For 8 crystals of space group Pnma, the bulk modulus, Debye temperature and mean nearest-neighbour distance were calculated with PBEsol using VASP, and the results are collected in the following table.

```
crystal,bulk modulus (GPa),elastic Debye temperature (K),mean nearest-neighbour distance (Å)
ZrPtSi,200.1,419,2.56
HfPtSi,209.7,372,2.55
TiPtSi,205.9,434,2.46
AgAsS,57.9,192,2.32
AuAsS,69.4,144,2.34
SnS,38.5,248,2.63
AlInTe2,20.1,155,2.75
Ba2Si,25.5,169,3.29
```

Among the crystals in the table, TiPtSi has the highest Debye temperature, at 434 K, and AuAsS the lowest, at 144 K. Crystals with a higher Debye temperature tend to have a higher bulk modulus as well, although the relation is not strict. Not every pair follows this rule. With 248 K against 144 K, SnS has a higher Debye temperature than AuAsS, but its bulk modulus is lower: 38.5 GPa compared with 69.4 GPa. The series TiPtSi 434 K, ZrPtSi 419 K, HfPtSi 372 K differs only in one element, taken from successive rows of the same group, and its Debye temperature decreases throughout. Averaged over the 3 crystals that contain platinum, the Debye temperature is 408 K. For the remaining crystals the mean is 182 K.